# Volume per atom, formation energy, density and band gap in a set of crystals that contain lithium

I calculated the volume per atom, formation energy, density and band gap of 10 crystals that contain lithium with PBE in Quantum ESPRESSO and list the results in the table below. I note that PBE typically underestimates band gaps relative to measurement. The densities from PBE should be read as slightly low, since this method usually gives slightly larger volumes than measured.

```
crystal     structure  volume per atom (Å³)  formation energy (eV/atom)  density (g/cm³)  band gap (eV)
RbLiTa2O6         R32                  12.7                       -2.55              7.2          2.356
SrLi2Ta2O7     I4/mmm                  12.2                       -2.81              6.5          2.231
LiCuSn2         P-3m1                  21.2                       -0.13              6.0          0.000
Li2MgTa2O7     I4/mmm                  11.9                       -2.54              6.0          2.228
LiCuBrCl          R3m                  22.4                       -1.07              3.5          1.378
LiTi2AlO6        Pmm2                  13.4                       -2.71              2.8          3.047
NaLiMn2S4          Pm                  22.0                       -0.67              2.5          0.000
SrLiB3S6           Cc                  21.8                       -0.92              2.2          2.886
NaLiS2           P3m1                  19.8                       -0.86              2.0          1.125
Li4SO           P-43m                  17.3                       -1.34              1.2          2.718
```

The 5 crystals that contain oxygen have a mean band gap of 2.516 eV, against 1.078 eV for the rest. In general, the formation energy is lower where the band gap is larger, although the trend is not strict. An exception: SrLiB3S6 has a larger band gap than SrLi2Ta2O7 (2.886 eV against 2.231 eV), yet its formation energy of -0.92 eV/atom is higher than the -2.81 eV/atom of SrLi2Ta2O7.